**Mean nearest-neighbour distance and elastic constant C33 of crystals of two elements**

We used UPET 0.3.1 with PET-OMat-S to calculate the mean nearest-neighbour distance and elastic constant C33 of 7 crystals of two elements. The table shows what came out.

```json
[
  {"crystal": "SiO2", "structure": "P4_2/mnm", "mean nearest-neighbour distance (Å)": 1.774, "C33 (GPa)": 689},
  {"crystal": "InSb", "structure": "wurtzite", "mean nearest-neighbour distance (Å)": 2.872, "C33 (GPa)": 81},
  {"crystal": "Si5Sn3", "structure": "R3m", "mean nearest-neighbour distance (Å)": 2.519, "C33 (GPa)": 127},
  {"crystal": "VAl", "structure": "P4/mmm", "mean nearest-neighbour distance (Å)": 2.666, "C33 (GPa)": 225},
  {"crystal": "Co3Cu4", "structure": "R-3m", "mean nearest-neighbour distance (Å)": 2.500, "C33 (GPa)": 284},
  {"crystal": "MoB", "structure": "I4_1/amd", "mean nearest-neighbour distance (Å)": 2.096, "C33 (GPa)": 482},
  {"crystal": "Mn4H5", "structure": "P-42m", "mean nearest-neighbour distance (Å)": 1.775, "C33 (GPa)": 199}
]
```

Most of the time, the crystals whose mean nearest-neighbour distance is larger are the ones whose elastic constant C33 is lower. One case that goes against this is Co3Cu4 compared with Mn4H5. With a mean nearest-neighbour distance of 2.500 Å against 1.775 Å, Co3Cu4 has the larger mean nearest-neighbour distance, but its elastic constant C33 of 284 GPa is higher than the 199 GPa of Mn4H5. Although SiO2 and Mn4H5 are very close in mean nearest-neighbour distance, at 1.774 Å and 1.775 Å, their elastic constants C33 of 689 GPa and 199 GPa are far apart. The highest elastic constant C33 we found belongs to SiO2, at 689 GPa. The lowest belongs to InSb, at 81 GPa.